The formation energy, net spin moment per atom and volume per atom of crystals that contain gadolinium from calculation

Collected below are the formation energy, net spin moment per atom and volume per atom of 7 crystals that contain gadolinium, obtained from PBE+U calculations carried out with VASP. The column for mean atomic mass stands apart from the others, being derived from the formula rather than calculated.

```
crystal	structure	formation energy (eV/atom)	net moment per atom (μB)	mean atomic mass (u)	volume per atom (Å³)
BaGdAgTe3	Cmcm	-1.478	1.167	131	33.3
Sr2GdAu2	Pnnm	-0.606	0.000	145	30.4
GdYNi2P8	I4/mmm	-0.188	0.623	51	18.6
GdGa7Cu3	R-3c	-0.261	0.645	76	16.9
CsK2Gd3F12	Cm	-3.914	1.167	51	16.7
LiGdGe2O6	C2/c	-2.636	0.700	41	13.7
Gd2Ge3N4O3	P-42_1m	-1.628	1.167	53	13.7
```

The formation energy ranges from -3.914 eV/atom for CsK2Gd3F12 to -0.188 eV/atom for GdYNi2P8. Crystals with a higher formation energy tend to have a smaller net spin moment per atom. The tendency is not without exceptions. Thus BaGdAgTe3 has a higher formation energy than LiGdGe2O6 (-1.478 eV/atom against -2.636 eV/atom), yet its net spin moment per atom is larger: 1.167 μB compared with 0.700 μB. It should be kept in mind that calculations like these cannot tell whether all of the crystals can be made. Several exist only on paper.